Mean nearest-neighbour distance and surface energy in films that contain oxygen

The mean nearest-neighbour distance and surface energy of 10 films that contain oxygen were calculated with MACE-MPA-0, using MACE 0.3.16, and are collected in the table.

```
crystal	crystal structure	film	mean nearest-neighbour distance (Å)	surface energy (J/m²)
HfO2(010)	P2_12_12	7.7 Å	2.0129	2.498
MgNiO2(11-20)	R-3m	7.5 Å	2.0533	1.949
SnO2(100)	Pbcn	4.8 Å	2.0083	1.433
GaInO3(11-20)	R3c	5.3 Å	1.9748	1.076
ZrHfO4(010)	P2_1/c	9.8 Å	2.0201	1.054
LaGaO3(11-20)	R-3c	8.3 Å	2.0341	0.946
Ta2O5(010)	Cmmm	19.3 Å	1.9466	0.691
ZrTiO4(100)	I-4m2	5.9 Å	1.9204	0.624
TiO2(100)	rutile	4.6 Å	1.8261	0.567
PbCO3(010)	Pnma	5.2 Å	1.5137	0.320
```

The surface energy of HfO2(010), 2.498 J/m², is the highest surface energy in the set. At the other end lies PbCO3(010), with 0.320 J/m². In most cases, the surface energy is higher where the mean nearest-neighbour distance is larger. LaGaO3(11-20) and SnO2(100) depart from this tendency. LaGaO3(11-20) has the larger mean nearest-neighbour distance (2.0341 Å against 2.0083 Å), yet its surface energy (0.946 J/m²) is lower than that of SnO2(100) (1.433 J/m²). HfO2(010) and LaGaO3(11-20) have nearly the same mean nearest-neighbour distance (2.0129 Å and 2.0341 Å), but their surface energy differs clearly: 2.498 J/m² against 0.946 J/m².